Calculated density of states at the Fermi level and density of states near the Fermi level of crystals that contain sulfur

The density of states at the Fermi level and density of states near the Fermi level of 6 crystals that contain sulfur appear in the table that follows. They come from calculations with LDA (VWN), carried out in FLEUR. All geometries were taken from earlier relaxations with PBE+D3(BJ). The mean atomic mass is simply worked out from the formula, and so stands apart from the calculated values.

```
crystal           DOS at the Fermi level (states/eV per atom)  DOS within 0.2 eV of the Fermi level (states/eV per atom)  mean atomic mass (u)
TiS2 (CdI2 type)                                        0.203                                                        0.2                    37
InS (NiAs type)                                         0.315                                                        0.3                    73
ReMoSe2S2 (P3m1)                                        0.511                                                        0.5                    84
TaS2 (R-3m)                                             0.499                                                        0.5                    82
TaPtS4 (P2/m)                                           0.628                                                        0.6                    84
VS2 (CdI2 type)                                         0.678                                                        0.7                    38
```

As a general tendency, where the density of states near the Fermi level is higher, the density of states at the Fermi level is higher too. The highest density of states near the Fermi level in the table belongs to VS2, at 0.7 states/eV per atom, and the lowest to TiS2, at 0.2 states/eV per atom.